Formation energy and band gap of crystals of space group Cmmm, calculated values

This entry collects the formation energy and band gap of 10 crystals of space group Cmmm. The values are results of PBE calculations performed with Quantum ESPRESSO. It should be understood that the mean atomic mass follows from the formula and is not a calculated result.

```
crystal      mean atomic mass (u)  formation energy (eV/atom)  band gap (eV)
Tl4Br3Cl                   136.59                      -0.933           2.02
In2Ag9Au                   116.45                      -0.045           0.00
W3MoSi8                     72.68                      -0.375           0.00
Fe3Co2Pd                    65.30                       0.017           0.00
RbHf2AlS4O2                 62.97                      -1.771           0.64
Ni3Cu                       59.91                       0.081           0.00
HfTi3N4                     47.26                      -1.715           0.00
Sc2Al3BiO9                  34.92                      -2.544           1.87
Sc4AlInN6                   33.81                      -1.335           0.48
YSc2Al3O9                   26.92                      -2.940           1.62
```

In general, a larger band gap is accompanied by a lower formation energy, though the relation is not strict. An exception is found in Tl4Br3Cl and RbHf2AlS4O2. The band gap of Tl4Br3Cl is larger (2.02 eV against 0.64 eV), but its formation energy, at -0.933 eV/atom, is higher than that of RbHf2AlS4O2, at -1.771 eV/atom. Taking separately the 3 crystals that contain oxygen, one obtains a mean band gap of 1.38 eV. The remaining crystals give 0.36 eV.

Band gaps from PBE tend to be smaller than experimental values.